Calculated maximum instantaneous d-shell moment, maximum lasting d-shell moment and Sommerfeld coefficient of crystals of the NiAs type

For 10 crystals of the NiAs type, the table gives the maximum instantaneous d-shell moment, maximum lasting d-shell moment and Sommerfeld coefficient. These are calculated values, obtained with PBEsol+DMFT in w2dynamics. Structures were relaxed with PBEsol first, and the properties were then calculated on those fixed structures with a different method. The calculations assume a paramagnet at 600 K.

| crystal | max. instantaneous moment of a d shell (μB) | max. lasting moment of a d shell (μB) | Sommerfeld coefficient γ (mJ/(K²·mol of atoms)) |
|---|---|---|---|
| MoC | 1.721 | 0.091 | 1.09 |
| MoP | 1.719 | 0.064 | 1.15 |
| MoAs | 1.737 | 0.107 | 1.51 |
| NiTe | 0.977 | 0.093 | 1.64 |
| NbS | 1.687 | 0.145 | 1.76 |
| TiSe | 1.651 | 0.182 | 1.86 |
| NiS | 1.086 | 0.183 | 2.00 |
| NiSe | 1.048 | 0.153 | 2.29 |
| FeS | 1.723 | 0.481 | 4.01 |
| FeSe | 2.230 | 1.557 | 23.52 |

Crystals with a larger Sommerfeld coefficient tend to have a larger maximum lasting d-shell moment as well, though the trend has exceptions. There are exceptions, MoP among them. Its Sommerfeld coefficient (1.15 mJ/(K²·mol of atoms)) is larger than that of MoC (1.09 mJ/(K²·mol of atoms)), while its maximum lasting d-shell moment (0.064 μB) is smaller than that of MoC (0.091 μB). If you separate out the 3 crystals that contain selenium, their mean Sommerfeld coefficient comes to 9.22 mJ/(K²·mol of atoms). The remaining crystals have a mean of 1.88 mJ/(K²·mol of atoms). The series NiS 2.00 mJ/(K²·mol of atoms), NiSe 2.29 mJ/(K²·mol of atoms), NiTe 1.64 mJ/(K²·mol of atoms) replaces one element by the next one down its group each time. The Sommerfeld coefficient does not change in one direction throughout.